Point defects in crystals that contain tellurium compared by defect formation energy and gap between filled and empty levels

For each of 10 point defects in crystals that contain tellurium the table gives defect formation energy and gap between filled and empty levels from PBE calculations run in Quantum ESPRESSO 7.5.

\begin{tabular}{lrrrr}
\hline
crystal & crystal structure & defect & defect formation energy (eV) & gap between filled and empty levels (eV) \\
\hline
ZnCdTeSe & Cm & Zn vacancy, +2.25\% biaxial strain in the (11-20) plane, cell of 31 atoms & 2.651 & 0.0 \\
BiSbTe3 & – & Te-on-Sb antisite, sheet, cell of 20 atoms & 0.947 & 0.0 \\
HgCdTe2 & P-4m2 & Hg vacancy, cell of 31 atoms & 1.573 & 0.0 \\
HfSnTe4 & I-4 & Hf vacancy, −1.2\% biaxial strain in the (001) plane, cell of 29 atoms & 2.111 & 0.2 \\
RuTeSe & Pmn2\_1 & Ru-on-Se antisite, cell of 24 atoms & 3.188 & 0.1 \\
Li3SbTe4 & P-43m & Sb vacancy, cell of 31 atoms & 0.876 & 0.0 \\
Bi3SbTe6 & – & Sb-on-Bi antisite (site 3 of 3), sheet, cell of 20 atoms & 0.300 & 0.8 \\
CrSiTe3 & – & Cr-on-Si antisite, sheet, cell of 30 atoms & 1.192 & 0.3 \\
Cd4Te2SeS & R3m & Se vacancy, cell of 31 atoms & 2.566 & 0.4 \\
CdPb5TeS5 & Cm & Pb vacancy (site 3 of 5), cell of 23 atoms & 2.748 & 0.0 \\
\hline
\end{tabular}

Here the defect formation energy gives no clear indication of the gap between filled and empty levels. Defect energies are given for neutral defects, with atoms exchanged with the pure elements.